We calculated the density of states near the Fermi level and net spin moment per atom of 11 films that contain platinum with PBEsol in VASP. The results are collected in the table below.

```
crystal          crystal structure                     film  DOS within 0.2 eV of the Fermi level (states/eV per atom)  net moment per atom (μB)
FeNi2Pt(110)                  Pmmm                    4.2 Å                                                       1.07                      1.19
CoPt(001)                     Pmma                   18.2 Å                                                       1.14                      1.16
CoNiPt(110)                   I4mm                    3.7 Å                                                       1.46                      1.06
CoNiPt2(110)                  Pmmm                    8.6 Å                                                       1.21                      0.83
FePt2Mo(110)                P4/mmm                    7.7 Å                                                       0.88                      0.79
CoPt2Rh(010)                  C2/m                    8.1 Å                                                       1.65                      0.76
CoPt3(111)                       –  11 Å, Co at the surface                                                       1.47                      0.72
CoPtRh2(001)                     –   8 Å, Pt at the surface                                                       1.35                      0.70
VPt3(100)                   I4/mmm                    5.8 Å                                                       1.15                      0.33
Al4CoPtRu2(110)             P4/mmm                    4.2 Å                                                       1.06                      0.16
Zn4CoNiPt2(110)                  –   9 Å, Co at the surface                                                       0.75                      0.15
```

In this table, the net spin moment per atom and the density of states near the Fermi level show no clear relation. Among these crystals, the density of states near the Fermi level ranges from 0.75 states/eV per atom for Zn4CoNiPt2(110) to 1.65 states/eV per atom for CoPt2Rh(010).